### Calculated effective electron mass and band gap of crystals that contain scandium

For 13 crystals that contain scandium, the table gives the effective electron mass and band gap as calculated with PBEsol in CP2K. We take the structures from an earlier relaxation with PBE. Unlike the other values, the mean atomic mass follows directly from the formula.

| crystal | structure | mean atomic mass (u) | electron mass (mₑ) | band gap (eV) |
|---|---|---|---|---|
| YScSi2O7 | C2 | 27.5 | 1.944 | 4.544 |
| ScAlSi2O7 | C2 | 21.8 | 1.386 | 4.473 |
| LaScNb2O8 | C2 | 41.5 | 1.307 | 3.211 |
| LaScBi2O6 | R3 | 69.8 | 0.966 | 2.912 |
| Sc3TaO7 | Cmmm | 38.9 | 0.818 | 2.695 |
| La2ScAlO6 | P4/mmm | 44.6 | 0.446 | 2.678 |
| Sc2Al3BN6 | P3m1 | 22.1 | 0.676 | 2.169 |
| ScAl2InN4 | Ama2 | 33.7 | 0.252 | 2.091 |
| ScAlB2N4 | P-42m | 18.7 | 0.540 | 2.009 |
| ScAlIn2N4 | P-42m | 44.7 | 0.209 | 1.303 |
| ScAlBi2O6 | P4/mmm | 58.6 | 0.150 | 0.595 |
| YSc2GaN4 | R3m | 38.1 | 0.320 | 0.471 |
| YSc3Al2N6 | C2 | 30.1 | 0.295 | 0.435 |

The table shows a tendency for effective electron mass and band gap to rise together. Compare YSc2GaN4 with ScAl2InN4: YSc2GaN4 has the larger effective electron mass, 0.320 mₑ against 0.252 mₑ, while its band gap of 0.471 eV is smaller than the 2.091 eV of ScAl2InN4.